Computed volume per atom, transverse speed of sound and Poisson's ratio of crystals of space group P4/mmm

We calculated the volume per atom, transverse speed of sound and Poisson's ratio of 7 crystals of space group P4/mmm with SevenNet-l3i5. The calculations were run in SevenNet, and the results are collected in the table below. The mean atomic mass needs no calculation of this kind, since it is fixed by the formula of each crystal.

| crystal | volume per atom (Å³) | transverse speed of sound (km/s) | Poisson's ratio | mean atomic mass (u) |
|---|---|---|---|---|
| KCuCl2 | 24.2 | 2.020 | 0.3053 | 43.39 |
| MnCrS2 | 16.2 | 2.817 | 0.2998 | 42.76 |
| Ba2HfNbO6 | 14.6 | 3.339 | 0.2832 | 64.21 |
| Ba2ZrNbO6 | 14.9 | 3.512 | 0.2831 | 55.48 |
| HfNbCN | 11.6 | 3.570 | 0.2949 | 74.35 |
| Ba2TiNbO6 | 13.8 | 3.718 | 0.2692 | 51.14 |
| ScHfN2 | 11.5 | 3.808 | 0.2668 | 62.87 |

The transverse speed of sound and the volume per atom tend to run in opposite directions here. Where the transverse speed of sound is higher, the volume per atom is mostly smaller. One exception is Ba2ZrNbO6. Its transverse speed of sound is higher than that of Ba2HfNbO6 (3.512 km/s against 3.339 km/s), yet its volume per atom is larger (14.9 Å³ against 14.6 Å³).